Crystals of the NiAs type: calculated Fermi velocities

The table lists the Fermi velocities of 9 crystals of the NiAs type, calculated with optB88-vdW in VASP. Prior to these calculations, the structures had been relaxed with PBE. Mean atomic masses are given for reference and were obtained from the formulae, not from the calculations.

```
crystal  mean atomic mass (u)  mean Fermi velocity (×10⁵ m/s)
RhSn                    110.8                            7.97
CrP                      41.5                            3.37
CrAs                     63.5                            3.99
SiSn                     73.4                            9.30
AuSn                    157.8                           11.79
PtSn                    156.9                            9.30
CrSb                     86.9                            4.50
CoSn                     88.8                            4.46
CuSn                     91.1                           11.47
```

- A general tendency is seen: as the mean atomic mass becomes higher, the Fermi velocity mostly becomes higher too.
- The tendency does not hold for CoSn compared with SiSn. With mean atomic mass values of 88.8 u and 73.4 u, their Fermi velocities are 4.46 ×10⁵ m/s and 9.30 ×10⁵ m/s, so the Fermi velocity of CoSn is lower.
- For AuSn, a Fermi velocity of 11.79 ×10⁵ m/s is obtained, the highest in the table. The lowest, 3.37 ×10⁵ m/s, is obtained for CrP.
- If the table is divided, the 3 crystals that contain chromium give a mean Fermi velocity of 3.95 ×10⁵ m/s, and the others give 9.05 ×10⁵ m/s.
- With one element moved down its group and the rest kept, the Fermi velocity grows step by step (CrP 3.37 ×10⁵ m/s, CrAs 3.99 ×10⁵ m/s, CrSb 4.50 ×10⁵ m/s).